Calculations with PBE+U in VASP have now been completed for 15 crystals that contain bismuth, and the table presents the resulting formation energy, maximum atomic spin moment and volume per atom. The column for mean atomic mass requires no calculation, since it is determined by the formula. The present calculations do not address whether all of these crystals can be made. Certain of them exist only on paper.

| crystal | mean atomic mass (u) | formation energy (eV/atom) | max. spin moment of an atom (μB) | volume per atom (Å³) |
|---|---|---|---|---|
| CrRh2BiO6 (R3) | 56.28 | −1.48 | 2.97 | 12.0 |
| Mn3Tl2BiO8 (R-3m) | 65.04 | −1.57 | 4.42 | 14.4 |
| Ti3Fe2Bi6O18 (Cm) | 61.97 | −2.22 | 4.32 | 13.6 |
| Mn2BiSb2O7 (Cmc2_1) | 56.20 | −1.70 | 4.41 | 13.8 |
| Li2Co3BiO8 (R-3m) | 37.69 | −1.59 | 0.00 | 10.5 |
| Ni7BiO12 (Cm) | 40.59 | −1.00 | 1.45 | 9.9 |
| Gd8BiSb5 (I-4) | 148.27 | −0.99 | 7.12 | 29.5 |
| Rb2Fe2Bi2O7 (P-3m1) | 62.51 | −1.72 | 4.18 | 21.4 |
| CrBiO3 (Pnma) | 61.79 | −1.99 | 2.91 | 12.1 |
| Sr5Mn2BiO10 (I4/mmm) | 50.94 | −2.61 | 3.56 | 14.6 |
| Cr2MoBiO8 (C2/m) | 44.74 | −1.93 | 2.97 | 12.7 |
| Y2NiBiO7 (Imma) | 50.68 | −2.47 | 1.50 | 12.9 |
| Co7BiO12 (Im-3) | 40.67 | −1.28 | 1.95 | 9.3 |
| Gd3MnPb3Bi2 (P6_3/mcm) | 174.03 | −0.33 | 6.94 | 27.8 |
| KV4Bi5O18 (Cm) | 56.28 | −2.06 | 0.00 | 14.7 |

The values of volume per atom are bounded by those of Gd8BiSb5 and Co7BiO12, at 29.5 Å³ and 9.3 Å³ respectively. A higher mean atomic mass is, for the most part, accompanied by a larger volume per atom. One departure from the trend concerns CrBiO3 and Sr5Mn2BiO10. With a mean atomic mass of 61.79 u, CrBiO3 lies above Sr5Mn2BiO10 at 50.94 u, but its volume per atom, 12.1 Å³, is smaller than that of Sr5Mn2BiO10, 14.6 Å³. A further exception is found for CrRh2BiO6 and Y2NiBiO7. The mean atomic mass of CrRh2BiO6 is higher (56.28 u against 50.68 u), yet its volume per atom is smaller than that of Y2NiBiO7 (12.0 Å³ against 12.9 Å³).